Elastic constant C44, volume per atom and elastic constant C12 calculated for crystals with the zinc-blende structure

In this example, 7 crystals with the zinc-blende structure are compared. Their elastic constant C44, volume per atom and elastic constant C12 were calculated with optB88-vdW, using VASP 6.6.1.

| crystal | C44 (GPa) | volume per atom (Å³) | C12 (GPa) |
|---|---|---|---|
| GeSn | 34 | 30.2 | 32.67 |
| InSb | 24 | 36.2 | 29.53 |
| HfC | 58 | 16.0 | 154.39 |
| GaSb | 35 | 29.8 | 32.22 |
| TaC | 87 | 14.1 | 175.26 |
| SiGe | 66 | 21.9 | 45.55 |
| InP | 40 | 26.4 | 46.84 |

- When the crystals are compared in pairs, the one with the higher elastic constant C44 usually has the smaller volume per atom.
- An exception to this tendency is formed by SiGe and HfC. The elastic constant C44 of SiGe is higher (66 GPa against 58 GPa), yet its volume per atom (21.9 Å³) is larger than that of HfC (16.0 Å³).
- Of all crystals in the table, InSb has the largest volume per atom, 36.2 Å³, while TaC has the smallest volume per atom, 14.1 Å³.